The electron mean free path at 300 K, longitudinal speed of sound, c-axis phonon-limited resistivity at 300 K and electron–phonon coupling constant given below for 7 crystals of three elements come from calculations with r2SCAN in the unnamed plane-wave code.

```
crystal,electron mean free path at 300 K (nm),longitudinal speed of sound (km/s),c-axis phonon-limited resistivity at 300 K (μΩ cm),electron–phonon coupling λ
PdPtGe (I-4m2),22,4.3,4.3,0.25
TiTaW2 (P4/mmm),4,4.6,13.3,0.80
TaAlIr2 (P4/mmm),18,5.3,8.0,0.71
TaWC (P3m1),10,5.8,10.1,0.37
TiTaN2 (P-6m2),4,7.3,19.7,0.60
TaMo2N3 (P-62m),3,7.4,27.5,0.84
ZrVN (P4/nmm),10,7.9,16.8,0.31
```

Across the table, the longitudinal speed of sound ranges from 4.3 km/s for PdPtGe to 7.9 km/s for ZrVN. The longitudinal speed of sound and the c-axis phonon-limited resistivity at 300 K broadly rise together: a higher longitudinal speed of sound usually comes with a higher c-axis phonon-limited resistivity at 300 K. A counterexample is TaAlIr2, whose longitudinal speed of sound (5.3 km/s) is higher than that of TiTaW2 (4.6 km/s) but whose c-axis phonon-limited resistivity at 300 K (8.0 μΩ cm) is lower than the value for TiTaW2 (13.3 μΩ cm). For the 3 crystals that contain nitrogen, the mean longitudinal speed of sound comes to 7.5 km/s, and for the rest it comes to 5.0 km/s.